## Computed change in volume per atom and distance to the site's neighbours across point defects in crystals that contain zinc

For this table we calculated the change in volume per atom and distance to the site's neighbours of 7 point defects in crystals that contain zinc, using PBEsol as implemented in the unnamed plane-wave code.

| crystal | crystal structure | defect | change in volume (%) | mean distance to neighbours (Å) |
|---|---|---|---|---|
| ZnO | R3m | 25% N | -0.8 | 1.9522 |
| ZnS | P6_3mc | Mo-doped, cell of 48 atoms | 0.3 | 2.3128 |
| Zn7TeSe2S4 | R3m | Ga-doped, cell of 42 atoms | 1.1 | 2.5318 |
| La2MgZn3Al4 | P-4m2 | Ga-doped, cell of 30 atoms | -0.1 | 2.5680 |
| Zn3Al2Se6 | R3 | 8.33% In | 2.0 | 2.7064 |
| BaZnAsF | P4/nmm | 12.5% Te | 2.0 | 2.7978 |
| ZnSnP2 | I-42d | 12.5% Br | 4.0 | 2.8175 |

The distance to the site's neighbours spans from 1.9522 Å for ZnO with 25% N up to 2.8175 Å for ZnSnP2 with 12.5% Br. On the whole, change in volume per atom and distance to the site's neighbours rise together here: a larger change in volume per atom usually comes with a larger distance to the site's neighbours. An example that goes the other way: the change in volume per atom of Mo-doped ZnS (0.3 %) is larger than that of Ga-doped La2MgZn3Al4 (-0.1 %), and still Mo-doped ZnS has a smaller distance to the site's neighbours, 2.3128 Å compared with 2.5680 Å.